# Crystals with the antifluorite structure: lattice parameter a, bulk modulus and elastic constant C11

In the following table, 7 crystals with the antifluorite structure are compared by their lattice parameter a, bulk modulus and elastic constant C11. These values come from calculations with r2SCAN+D3(BJ) in VASP.

```
crystal,a (Å),bulk modulus (GPa),C11 (GPa)
Al2Au,5.976,124,167.4
Mg2Si,6.288,61,133.5
Ga2Au,6.065,90,102.6
In2Au,6.532,75,99.9
Ca2Si,7.123,41,91.9
Sr2Si,7.589,33,72.0
Ba2Si,7.981,23,52.0
```

Crystals with a higher bulk modulus mostly have a smaller lattice parameter a, although this is a tendency and not a strict rule. In2Au and Mg2Si go against this tendency. In2Au has the higher bulk modulus of the two (75 GPa against 61 GPa), but its lattice parameter a (6.532 Å) is larger than that of Mg2Si (6.288 Å). The mean bulk modulus is 40 GPa for the 4 crystals that contain silicon and 96 GPa for the others. The series Al2Au 124 GPa, Ga2Au 90 GPa, In2Au 75 GPa changes only one element, which moves down a group of the periodic table. The bulk modulus decreases at each step. The bulk modulus ranges from 23 GPa for Ba2Si up to 124 GPa for Al2Au.